### Point defects in crystals that contain cobalt: calculated substitution energy and density of states near the Fermi level

For 11 point defects in crystals that contain cobalt, the substitution energy and density of states near the Fermi level were calculated with PBEsol in GPAW. The results are given in the following table.

\begin{tabular}{lrrrr}
\hline
crystal & crystal structure & defect & substitution energy (eV) & DOS within 0.4 eV of the Fermi level (states/eV per atom) \\
\hline
TiAlCo4 & F-43m & In-doped, cell of 24 atoms & 0.899 & 1.265 \\
CoNiSi4 & R-3m & In-doped, cell of 24 atoms & 1.518 & 0.223 \\
CoCuSi4 & R-3m & Fe-doped, cell of 24 atoms & 0.073 & 0.291 \\
Al3CoCu & P3m1 & Pt-doped, cell of 30 atoms & -1.488 & 0.338 \\
NbCo4Mo & F-43m & Ta-doped, cell of 24 atoms & -0.199 & 1.659 \\
ZrCo2Si2 & I4/mmm & Ru-doped, cell of 25 atoms & 0.353 & 0.562 \\
V3Co & Pm-3n & Ni-doped, cell of 32 atoms & 0.187 & 1.010 \\
NbCoSb & half-Heusler & Ga-doped, cell of 24 atoms & -1.148 & 1.084 \\
Lu2Al8Co & P4/mmm & Nb-doped, cell of 33 atoms & 0.702 & 0.334 \\
Al3Co & Cu3Au type & Ga-doped, cell of 32 atoms & 0.278 & 0.401 \\
TaNbCo6 & P4/mmm & Hf-doped, cell of 32 atoms & 0.122 & 1.105 \\
\hline
\end{tabular}

From these data, no systematic connection between substitution energy and density of states near the Fermi level can be identified. A mean density of states near the Fermi level of 1.283 states/eV per atom is obtained for the 3 crystals that contain niobium, against 0.553 states/eV per atom for all others.

The energies listed are for neutral defects, where atoms are exchanged with the pure elements.